### Minimum direct gaps of crystals of 5 elements

For 12 crystals of 5 elements, minimum direct gaps were calculated with WC, using GPAW 26.7.0. The table gives the results. All crystals were relaxed with PBEsol first. Unlike the other columns, the mean atomic mass needs no calculation. The formula fixes it. Whether every one of these crystals can be made is not shown by such calculations. Some are known only on paper.

\begin{tabular}{lrrr}
\hline
crystal & structure & minimum direct gap (eV) & mean atomic mass (u) \\
\hline
Cs3RbIBrCl2 & P4/mmm & 4.253 & 95.24 \\
NaLiLa2Ti4O12 & P1 & 2.305 & 34.56 \\
Cs2AlInBr4Cl2 & I4/mmm & 2.600 & 79.81 \\
Li4Ti2SiGeO10 & P-4m2 & 3.762 & 21.34 \\
NaLiLa2Sn4O12 & Pm & 2.334 & 48.73 \\
MgScGa3CdO8 & R3m & 2.395 & 37.06 \\
HfSiGeSnO8 & Imm2 & 1.956 & 43.83 \\
MgGa3InCdO8 & R3m & 1.915 & 42.05 \\
HfSiGePbO8 & Imm2 & 0.765 & 51.20 \\
Mg3HgTe2SeS & P3m1 & 0.415 & 79.97 \\
MgAlGa3CdO8 & R3m & 2.522 & 35.78 \\
NaLiLa2Hf4O12 & P1 & 3.837 & 60.68 \\
\hline
\end{tabular}

In this table, mean atomic mass and minimum direct gap show no clear relation. The minimum direct gap ranges from 0.415 eV for Mg3HgTe2SeS to 4.253 eV for Cs3RbIBrCl2. With mean atomic mass values of 79.81 u and 79.97 u, Cs2AlInBr4Cl2 and Mg3HgTe2SeS are almost alike. In minimum direct gap they are not: 2.600 eV against 0.415 eV.